**Crystals of four elements: longitudinal speed of sound, elastic constant C12 and elastic constant C44**

Here are 9 crystals of four elements with their longitudinal speed of sound, elastic constant C12 and elastic constant C44, all calculated with MACE-MPA-0 in MACE.

```
crystal	longitudinal speed of sound (km/s)	C12 (GPa)	C44 (GPa)
TaNb2WC4 (P4/mmm)	7.35	210	142.4
Rb2TaNbO6 (Fm-3m)	6.97	81	101.8
Al3Ga2InAs6 (P31m)	4.94	55	24.0
Cu2HgSiSe4 (I-42m)	3.76	52	29.1
NaSr2BrO6 (Fm-3m)	5.74	49	42.8
GaIn5As5P (P3m1)	4.04	39	19.5
InCdSbS (R3m)	3.57	32	14.5
Li2HgSiSe4 (I-42m)	3.30	29	17.6
CsLiBi2O6 (R3)	3.64	16	35.6
```

As a rule, though not a strict one, a crystal with a higher elastic constant C12 also has a higher longitudinal speed of sound. Al3Ga2InAs6 and NaSr2BrO6 go against this: Al3Ga2InAs6 has the higher elastic constant C12 (55 GPa against 49 GPa), yet its longitudinal speed of sound is lower, 4.94 km/s against 5.74 km/s. Li2HgSiSe4 has the lowest longitudinal speed of sound, 3.30 km/s, and TaNb2WC4 the highest, 7.35 km/s.